For 15 crystals that contain magnesium, the table lists the minimum optical phonon frequency, Young's modulus and maximum zone-centre phonon frequency without LO shift as computed with MACE-MPA-0. I ran all calculations in MACE.

\begin{tabular}{lrrrr}
\hline
crystal & structure & min. optical phonon at Γ (cm⁻¹) & Young's modulus (GPa) & max. phonon at Γ, no LO shift (cm⁻¹) \\
\hline
MgHgTe2 & P6\_3mc & 19.5 & 35 & 244 \\
Mg3SiTe & Pmmm & -149.2 & 37 & 472 \\
MgGa2Sb2 & R-3m & 45.4 & 41 & 192 \\
MgCu4S5 & R3m & 32.3 & 47 & 343 \\
MgZn2TeS2 & Imm2 & 45.7 & 51 & 313 \\
KYMgN2 & P-4m2 & 39.5 & 54 & 460 \\
MgCu2GeSe2S2 & C2 & 66.6 & 58 & 317 \\
Mg2AgAu & P4/mmm & 50.0 & 68 & 234 \\
MgHgO2 & Amm2 & 42.3 & 87 & 487 \\
MgTiCu2O4 & C2/m & 41.7 & 139 & 699 \\
MgSc4ZnO8 & F-43m & 114.6 & 182 & 588 \\
MgAl2N2 & R-3m & 146.5 & 192 & 634 \\
Mg5Cd2O7 & R-3m & 59.2 & 201 & 561 \\
MgGeO3 & R32 & 198.5 & 234 & 670 \\
Mg4ZnO5 & Immm & 124.1 & 246 & 564 \\
\hline
\end{tabular}

The Young's modulus ranges from 35 GPa for MgHgTe2 to 246 GPa for Mg4ZnO5. As a rule, though not without exceptions, the crystals with a higher minimum optical phonon frequency are also those whose Young's modulus is higher.

An exception: MgGa2Sb2 has a higher minimum optical phonon frequency than KYMgN2 (45.4 cm⁻¹ against 39.5 cm⁻¹), yet its Young's modulus of 41 GPa is lower than the 54 GPa of KYMgN2. Likewise, the minimum optical phonon frequency of MgZn2TeS2 (45.7 cm⁻¹) is higher than that of MgTiCu2O4 (41.7 cm⁻¹), while the Young's modulus of MgZn2TeS2 (51 GPa) is lower than that of MgTiCu2O4 (139 GPa). Averaged over the 6 crystals that contain oxygen, the Young's modulus is 182 GPa. The remaining crystals average 65 GPa.

The table lists the computed phonon frequencies, with imaginary ones written as negative values. A structure with such a frequency is not stable in the form I considered.